# Crystals of two elements: Young's modulus and elastic constant C11

Using PET-MAD-S 1.6 as implemented in UPET, the Young's modulus and elastic constant C11 of 15 crystals of two elements were calculated. The results are shown below. Unlike the other columns, the mean atomic mass comes from the formula alone and not from the calculations.

| crystal | structure | mean atomic mass (u) | Young's modulus (GPa) | C11 (GPa) |
|---|---|---|---|---|
| AgSn3 | Cu3Au type | 116.00 | 23.5 | 58.3 |
| LaZn | CsCl type | 102.14 | 40.1 | 54.4 |
| MgAg2 | cubic Laves | 80.02 | 64.2 | 91.9 |
| ZnSe | wurtzite | 72.18 | 73.9 | 100.8 |
| GaMo2 | P6_3/mmc | 87.21 | 85.5 | 268.9 |
| GeS | rock salt | 52.34 | 89.7 | 156.5 |
| Si3P4 | P31c | 29.74 | 94.5 | 121.3 |
| YAl | CsCl type | 57.94 | 95.8 | 86.2 |
| ScF3 | ReO3 type | 25.49 | 110.7 | 246.6 |
| TiAs | rock salt | 61.39 | 177.4 | 266.5 |
| CaO | rock salt | 28.04 | 188.5 | 218.1 |
| Cu3Pt2 | R-3m | 116.16 | 200.3 | 328.4 |
| AlN | wurtzite | 20.49 | 311.4 | 378.6 |
| Al2O3 | R-3c | 20.39 | 386.7 | 474.0 |
| SiC7 | P-43m | 14.02 | 806.6 | 770.2 |

The elastic constant C11 ranges from 54.4 GPa for LaZn to 770.2 GPa for SiC7. Crystals with a higher Young's modulus mostly also have a higher elastic constant C11. For YAl (Young's modulus 95.8 GPa, elastic constant C11 86.2 GPa) and GaMo2 (Young's modulus 85.5 GPa, elastic constant C11 268.9 GPa), the tendency fails: the higher Young's modulus belongs to YAl, yet its elastic constant C11 is lower.